## Density of states near the Fermi level and density for a set of crystals of space group P-6m2

Here we look at 17 crystals of space group P-6m2. For each one, the density of states near the Fermi level and density were calculated with PBEsol, using the unnamed code.

\begin{tabular}{lrr}
\hline
crystal & DOS within 0.2 eV of the Fermi level (states/eV per atom) & density (g/cm³) \\
\hline
Ba6InAg & 1.418 & 5.34 \\
InPd4 & 1.219 & 11.34 \\
MnFe3 & 1.185 & 9.30 \\
FeCo3 & 1.106 & 9.19 \\
TiCu2Mo & 0.914 & 8.23 \\
Ru9Mo & 0.842 & 12.35 \\
Hf2TaN3 & 0.572 & 14.20 \\
V2W3C5 & 0.533 & 12.06 \\
KMg7 & 0.481 & 1.67 \\
TiTaN2 & 0.438 & 10.77 \\
TiW3N4 & 0.387 & 13.83 \\
NbAlWC & 0.386 & 9.59 \\
TiVC2 & 0.351 & 4.64 \\
InAu2Sb & 0.334 & 11.69 \\
InCu2Sn & 0.333 & 8.27 \\
InCuAg2 & 0.257 & 9.65 \\
InCuAu2 & 0.252 & 13.95 \\
\hline
\end{tabular}

The highest density in this table is that of Hf2TaN3, 14.20 g/cm³, while the lowest is that of KMg7, 1.67 g/cm³. If you compare the density with the density of states near the Fermi level, you will not find any clear pattern here.